This memo covers 13 point defects in crystals that contain nickel. For each one the table gives the substitution energy and density of states near the Fermi level, calculated with PBE in VASP 6.6.1.

\begin{tabular}{lrrrr}
\hline
crystal & crystal structure & defect & substitution energy (eV) & DOS within 0.4 eV of the Fermi level (states/eV per atom) \\
\hline
CoNi3Si8 & Pm-3m & Ag-doped, cell of 24 atoms & 3.46 & 0.279 \\
CoNiSi4 & P4/mmm & Ag-doped, cell of 24 atoms & 3.23 & 0.206 \\
Co4NiSi10 & C2/m & Au-doped, cell of 30 atoms & 2.17 & 0.245 \\
NiPtSi2 & Pmn2\_1 & Al-doped, cell of 32 atoms & 1.63 & 0.340 \\
NiPtIr2Si4 & Pm & Sb-doped, cell of 32 atoms & 1.63 & 0.266 \\
NiSi & Pnma & As-doped, cell of 32 atoms & 0.72 & 0.313 \\
TiCoNiSi6 & P3m1 & Ge-doped, cell of 36 atoms & 0.61 & 0.304 \\
Co3NiSi8 & I4/mmm & Fe-doped, cell of 48 atoms & 0.47 & 0.326 \\
Al3CoNiPt & C2/m & Pd-doped, cell of 24 atoms & 0.27 & 0.522 \\
Zr2Ni & I4/mcm & Ti-doped, cell of 24 atoms & 0.25 & 1.195 \\
TiNi2PtSi4 & Pm & Co-doped, cell of 32 atoms & 0.06 & 0.572 \\
Co2NiS4 & I4\_1/amd & Mg-doped, cell of 28 atoms & 0.04 & 0.661 \\
AlNi & R-3m & Pt-doped, +1.6\% biaxial strain in the (0001) plane, cell of 32 atoms & -0.89 & 0.487 \\
\hline
\end{tabular}

Of all entries, Ti-doped Zr2Ni shows the highest density of states near the Fermi level (1.195 states/eV per atom), while Ag-doped CoNiSi4 shows the lowest density of states near the Fermi level (0.206 states/eV per atom). Crystals with a higher substitution energy tend to have a lower density of states near the Fermi level, though not in every case. An example against the trend: Ti-doped Zr2Ni has a higher substitution energy than Pt-doped AlNi, 0.25 eV compared with −0.89 eV, and still a higher density of states near the Fermi level, 1.195 states/eV per atom compared with 0.487 states/eV per atom. The same happens with Al-doped NiPtSi2 and Ge-doped TiCoNiSi6. Although Al-doped NiPtSi2 has the higher substitution energy (1.63 eV versus 0.61 eV), its density of states near the Fermi level is higher: 0.340 states/eV per atom against 0.304 states/eV per atom for Ge-doped TiCoNiSi6. Crystals that contain silicon (9 of them) average 0.317 states/eV per atom in density of states near the Fermi level, while the remaining ones average 0.716 states/eV per atom.

Defect energies are given for neutral defects, with atoms exchanged with the pure elements.